# Worked example: mean nearest-neighbour distances for crystals that contain tin

Below are 19 crystals that contain tin. Their mean nearest-neighbour distances were computed at the PBE level with SIESTA. The mean atomic masses require no calculation. They are taken from the formulas.

| crystal | mean nearest-neighbour distance (Å) | mean atomic mass (u) |
|---|---|---|
| RuSnS4 (Cmmm) | 2.41 | 58.0 |
| Na2WSnO6 (R-3) | 2.04 | 44.5 |
| Y2MgAu2Sn (P3m1) | 2.88 | 119.1 |
| Mg2GeSnO6 (R3) | 1.99 | 33.6 |
| HfSnO4 (C2/m) | 2.08 | 60.2 |
| Si3SnO8 (C2) | 1.68 | 27.6 |
| Si2Ge3Sn2C (Amm2) | 2.30 | 65.4 |
| WSnO5 (Amm2) | 1.92 | 54.6 |
| Si2SnSe6 (C2) | 2.36 | 72.1 |
| Sr3ZrSn2O9 (Cmmm) | 2.23 | 49.0 |
| Cu6GeSn (Pmm2) | 2.62 | 71.6 |
| NiCuSnBi (Pmm2) | 2.59 | 112.5 |
| Si5Sn3 (Cm) | 2.51 | 62.1 |
| Cs2SnPbI3Cl3 (Pmmm) | 3.17 | 107.9 |
| Si2Sn (antifluorite) | 2.85 | 58.3 |
| Si9Ge2Sn3 (R3m) | 2.47 | 53.9 |
| CdSnP2 (P3m1) | 2.55 | 73.3 |
| Mn3SnO (P-4m2) | 2.25 | 59.9 |
| Si5Sn2C (P-42m) | 2.22 | 48.7 |

Of all the crystals, Cs2SnPbI3Cl3 has the largest mean nearest-neighbour distance, with 3.17 Å. At the other end stands Si3SnO8, with 1.68 Å. Next we compare the mean atomic mass with the mean nearest-neighbour distance. Crystals with a higher mean atomic mass mostly have a larger mean nearest-neighbour distance as well. An example against the trend is Si2SnSe6 compared with Si2Sn. With 72.1 u against 58.3 u, Si2SnSe6 has the higher mean atomic mass. Its mean nearest-neighbour distance, however, is smaller: 2.36 Å against 2.85 Å.